The table lists the minimum direct gaps of 10 crystals that contain gallium, calculated with LDA in GPAW. The crystal structures had been relaxed with r2SCAN before these calculations. The mean atomic mass was not a result of the calculations but followed from the chemical formula.

| crystal | structure | mean atomic mass (u) | minimum direct gap (eV) |
|---|---|---|---|
| Al2GaN3 | P-3m1 | 27.6 | 3.9 |
| AlGaIn2O6 | Cm | 42.2 | 1.9 |
| Ga3InP4 | I-42m | 56.0 | 1.2 |
| AlGa2InP4 | Cm | 50.6 | 1.0 |
| Sc3Al3Ga2P8 | Cmm2 | 37.7 | 0.7 |
| Ga2BSbAs2 | P3m1 | 70.3 | 0.7 |
| Ga3AlAs4 | P3m1 | 67.0 | 0.5 |
| GaIn5P6 | P3m1 | 69.1 | 0.3 |
| Al2GaIn3N6 | P3m1 | 46.0 | 0.3 |
| AlGaIn3As3P2 | Cm | 72.8 | 0.2 |

The largest minimum direct gap in the table was found for Al2GaN3, at 3.9 eV, and the smallest for AlGaIn3As3P2, at 0.2 eV. Crystals with a higher mean atomic mass mostly showed a smaller minimum direct gap. One deviation concerned Ga2BSbAs2 and Al2GaIn3N6. Although Ga2BSbAs2 had the higher mean atomic mass, with 70.3 u against 46.0 u, its minimum direct gap (0.7 eV) was larger than that of Al2GaIn3N6 (0.3 eV).